## Results for crystals that contain vanadium, minimum direct gap and volume per atom

Below, the minimum direct gap and volume per atom of 11 crystals that contain vanadium are shown. These values were obtained from r2SCAN calculations in VASP 6.6.1. Unlike the other columns, the mean atomic mass is taken from the formula. No calculation is needed for it.

```
crystal,minimum direct gap (eV),volume per atom (Å³),mean atomic mass (u)
Rb2LiVS4 (Fddd),1.86,28.2,44.6
Li2VCuS4 (P-42m),1.72,23.5,32.1
VFeBi (half-Heusler),1.20,17.1,105.3
Ta3VO10 (Amm2),2.35,16.3,53.8
Rb3VO8 (I-42m),1.63,15.9,36.3
VAg3O4 (I-42m),1.08,15.2,54.8
V4Co4Si3Sn (P-43m),1.10,13.7,53.5
SrV2O6 (Fm-3m),0.19,11.6,31.7
V2CdO6 (Fm-3m),0.27,11.3,34.5
Li2NbVO6 (Fm-3m),0.88,11.1,25.4
Sr2VAlO6 (Fm-3m),1.61,11.0,34.9
```

At the top of the range in minimum direct gap stands Ta3VO10, with 2.35 eV. At the bottom stands SrV2O6, with 0.19 eV. In most cases, a larger volume per atom goes with a larger minimum direct gap. Exceptions may occur. Against this tendency, the minimum direct gap of VAg3O4 (1.08 eV) is smaller than that of Sr2VAlO6 (1.61 eV), although VAg3O4 has a larger volume per atom (15.2 Å³ against 11.0 Å³). Calculations of this kind do not show whether all of these crystals can be made. Some of them exist only on paper.